We calculate the surface energy and mean nearest-neighbour distance of 6 films with (110) faces with SevenNet-0, using SevenNet, and collect the results in the table below.

<table>
<tr><th>crystal</th><th>crystal structure</th><th>film</th><th>surface energy (J/m²)</th><th>mean nearest-neighbour distance (Å)</th></tr>
<tr><td>NiW(110)</td><td>P4/mmm</td><td>9.4 Å</td><td>2.94</td><td>2.57</td></tr>
<tr><td>Nb6C5(110)</td><td>C2/m</td><td>4.5 Å</td><td>2.12</td><td>2.11</td></tr>
<tr><td>GaFe3(110)</td><td>Fm-3m</td><td>8.0 Å</td><td>1.48</td><td>2.45</td></tr>
<tr><td>ZrPtGe(110)</td><td>half-Heusler</td><td>8.7 Å</td><td>1.28</td><td>2.63</td></tr>
<tr><td>MnAu4(110)</td><td>I4/m</td><td>13.7 Å</td><td>0.77</td><td>2.74</td></tr>
<tr><td>Li(110)</td><td>bcc</td><td>12.1 Å</td><td>0.27</td><td>2.91</td></tr>
</table>

Of all entries, NiW(110) shows the highest surface energy (2.94 J/m²) and Li(110) the lowest (0.27 J/m²). The surface energy and the mean nearest-neighbour distance mostly move in opposite directions: where the surface energy is higher, the mean nearest-neighbour distance is usually smaller. Compare NiW(110) and Nb6C5(110): the surface energy is 2.94 J/m² for NiW(110) and 2.12 J/m² for Nb6C5(110), while the mean nearest-neighbour distance is 2.57 Å and 2.11 Å. So NiW(110) has the higher surface energy but a larger mean nearest-neighbour distance.